Calculated longitudinal speed of sound, shear modulus and transverse speed of sound for a set of crystals that contain copper

The table below lists the longitudinal speed of sound, shear modulus and transverse speed of sound of 19 crystals that contain copper, calculated with PET-OMat-S in UPET 0.3.1. The mean atomic mass is not a calculated result. It follows directly from the chemical formula.

| crystal | longitudinal speed of sound (km/s) | shear modulus (GPa) | transverse speed of sound (km/s) | mean atomic mass (u) |
|---|---|---|---|---|
| CoCu2RhIr2 (Pmm2) | 4.744 | 90 | 2.5 | 112 |
| CuIrMo2 (Pmm2) | 5.288 | 90 | 2.6 | 112 |
| Co4NiCu2Ir (P2/m) | 5.249 | 84 | 2.8 | 77 |
| TiCuW (P4/nmm) | 5.064 | 80 | 2.7 | 98 |
| CoNiCu (I4mm) | 5.554 | 77 | 2.9 | 60 |
| Li2NiCuO4 (I-4m2) | 6.825 | 77 | 4.0 | 25 |
| FeNi3CuPt3 (P-4m2) | 4.528 | 76 | 2.3 | 110 |
| TaAlCoCu (P4mm) | 5.094 | 74 | 2.7 | 83 |
| NiCuIrMo (Pmmm) | 5.114 | 73 | 2.4 | 103 |
| Cu3W4 (Fmm2) | 4.402 | 61 | 2.0 | 132 |
| Co4NiCu5 (Cm) | 5.263 | 61 | 2.6 | 61 |
| NiCu2Ag (P4/mmm) | 4.668 | 47 | 2.2 | 73 |
| Al5Cu5Ru2 (R3) | 5.327 | 43 | 2.5 | 55 |
| TiCuAg (P3m1) | 4.361 | 32 | 2.0 | 73 |
| Al4CuRu (R-3m) | 5.673 | 31 | 2.6 | 45 |
| LaCeCu4 (F-43m) | 3.443 | 17 | 1.4 | 89 |
| Zn2CuAuGe2 (R3m) | 3.577 | 16 | 1.4 | 89 |
| CdCuO2 (P3m1) | 4.456 | 15 | 1.6 | 52 |
| MgCuSeS (Pmm2) | 4.441 | 11 | 1.7 | 50 |

The longitudinal speed of sound ranges from 3.443 km/s for LaCeCu4 to 6.825 km/s for Li2NiCuO4. On the whole, the higher the transverse speed of sound, the higher the longitudinal speed of sound. Compare TiCuW and Al5Cu5Ru2. The transverse speed of sound of TiCuW (2.7 km/s) is higher than that of Al5Cu5Ru2 (2.5 km/s), but the longitudinal speed of sound of TiCuW (5.064 km/s) is lower than that of Al5Cu5Ru2 (5.327 km/s).